## Computed mean nearest-neighbour distance, density, Young's modulus and Debye temperature for a set of crystals that contain selenium

We begin with a table of 13 crystals that contain selenium. It shows the mean nearest-neighbour distance, density, Young's modulus and Debye temperature of each crystal, calculated in UPET with PET-OMat-S.

```
crystal         structure  mean nearest-neighbour distance (Å)  density (g/cm³)  Young's modulus (GPa)  elastic Debye temperature (K)
Cd5Te4Se             Imm2                                2.798              5.5                  36.69                          162.2
Pb4Se3S5               Cm                                2.750              6.0                  34.39                          162.8
In2SeS2                C2                                2.617              5.1                  52.08                          223.9
Mg3TeSeS             P3m1                                2.569              3.1                  39.63                          240.9
MgZn3Se4               Cm                                2.495              4.6                  60.46                          258.4
Mg3Zn2Cd5Se4S6         P1                                2.485              4.2                  51.29                          244.0
Mn4Hg2SeS5           P3m1                                2.479              4.9                  43.74                          209.6
Mg5SeS4                Cm                                2.478              2.3                  49.05                          328.0
Zn5Te2Se2S             Cm                                2.477              5.1                  65.39                          252.9
Zn5Se2S3            I-4m2                                2.401              4.5                  79.18                          312.3
BeCd2Se3               Cc                                2.396              5.2                  59.89                          238.5
FeSeS            P2_12_12                                2.263              6.1                 241.10                          541.7
MoSeO2             P4/mmm                                2.058              4.7                 179.94                          490.9
```

Among these crystals, the Young's modulus is highest for FeSeS and lowest for Pb4Se3S5, with values of 241.10 GPa and 34.39 GPa respectively. Broadly speaking, the mean nearest-neighbour distance decreases as the Young's modulus increases in this set, so that a higher Young's modulus generally means a smaller mean nearest-neighbour distance. The tendency does not hold for every pair. Compare In2SeS2 and Mn4Hg2SeS5: In2SeS2 has the higher Young's modulus (52.08 GPa against 43.74 GPa), while its mean nearest-neighbour distance is larger (2.617 Å against 2.479 Å).